Below are 12 crystals of space group I4/mmm that contain silicon with their product of resistivity and mean free path, lattice parameter a and basal-plane Drude plasma energy, calculated with r2SCAN using the unnamed plane-wave code.

| crystal | resistivity × mean free path (×10⁻¹⁶ Ω m²) | a (Å) | basal-plane Drude plasma energy (eV) |
|---|---|---|---|
| Si3Sn | 4.307 | 4.5484 | 14.70 |
| Cu3Si | 9.257 | 3.6043 | 7.51 |
| CaNi2Si2 | 9.374 | 3.9629 | 5.57 |
| ZrNi2Si2 | 9.648 | 3.7509 | 4.67 |
| CaCu2Si2 | 12.442 | 4.0365 | 5.55 |
| TaSi2 | 12.760 | 3.2694 | 6.23 |
| LuRu2Si2 | 13.175 | 4.1394 | 4.32 |
| YRh2Si2 | 15.871 | 4.0411 | 3.66 |
| YIr2Si2 | 16.839 | 4.0622 | 3.82 |
| LaIr2Si2 | 18.758 | 4.1285 | 3.34 |
| ZrCu2Si2 | 29.220 | 3.7448 | 2.97 |
| WSi2 | 51.658 | 3.2109 | 2.61 |

The highest basal-plane Drude plasma energy belongs to Si3Sn (14.70 eV), the lowest basal-plane Drude plasma energy to WSi2 (2.61 eV). Crystals with a larger product of resistivity and mean free path tend to have a lower basal-plane Drude plasma energy. TaSi2 and ZrNi2Si2 are an exception. TaSi2 has a larger product of resistivity and mean free path than ZrNi2Si2 (12.760 ×10⁻¹⁶ Ω m² and 9.648 ×10⁻¹⁶ Ω m²), but a higher basal-plane Drude plasma energy (6.23 eV and 4.67 eV).